Computed band gaps for a set of crystals that contain oxygen

We calculate the band gaps of 8 crystals that contain oxygen with revPBE, using Quantum ESPRESSO, and collect the results in the table below. You start from structures that were already relaxed with PBE. Unlike the other columns, the mean atomic mass comes from the chemical formula, not from a calculation.

| crystal | structure | band gap (eV) | mean atomic mass (u) |
|---|---|---|---|
| LaClO | P4/nmm | 4.032 | 63 |
| La2YAl3O9 | Cmmm | 3.312 | 39 |
| Sr2HfTiO6 | Amm2 | 2.812 | 50 |
| Cs4SnO4 | C2/c | 2.502 | 79 |
| YNbO4 | P-4m2 | 1.729 | 41 |
| Ag2PbO2 | C2/c | 1.414 | 91 |
| LaNbO4 | P-4m2 | 1.411 | 49 |
| Ba2TiTaO6 | P4/mmm | 0.000 | 60 |

The band gap goes up and down with no clear dependence on the mean atomic mass. Of all entries, LaClO shows the largest band gap (4.032 eV) and Ba2TiTaO6 the smallest (0.000 eV).